For 12 crystals of space group P-6m2 that contain germanium, volume per atom and density were calculated with PBE, using VASP. The results are tabulated below. Atomic masses were taken from the formulas. They are not calculation output. With PBE, volumes usually come out slightly above measured values, and densities slightly below.

\begin{tabular}{lrrr}
\hline
crystal & volume per atom (Å³) & density (g/cm³) & mean atomic mass (u) \\
\hline
LuGeO & 16.98 & 8.59 & 87.87 \\
Pt3Ge2 & 17.34 & 13.99 & 146.10 \\
ZrMoGe4 & 18.10 & 7.30 & 79.62 \\
MgGe5N & 18.45 & 5.16 & 57.35 \\
SiGe4 & 18.47 & 5.73 & 63.72 \\
SiGe5 & 18.65 & 5.81 & 65.21 \\
PtSiGe3 & 19.13 & 7.66 & 88.21 \\
RuSiGe3 & 21.34 & 5.40 & 69.41 \\
GeSe5 & 23.28 & 5.56 & 77.91 \\
Ge3SbSe & 24.50 & 5.67 & 83.72 \\
Sc2GeTe2 & 38.39 & 3.61 & 83.55 \\
GeSbTe3 & 38.59 & 4.97 & 115.44 \\
\hline
\end{tabular}

Volume per atom and density tend to move in opposite directions: where volume per atom is larger, density is usually lower. The tendency does not hold for PtSiGe3 and MgGe5N. Despite a larger volume per atom (19.13 Å³ against 18.45 Å³), PtSiGe3 has a higher density, 7.66 g/cm³ against 5.16 g/cm³. PtSiGe3 is denser than MgGe5N although it has the larger volume per atom. The reason is atomic mass: its atoms average 88.21 u, against 57.35 u for MgGe5N. Density is mean atomic mass over volume per atom, so the heavier atoms decide it.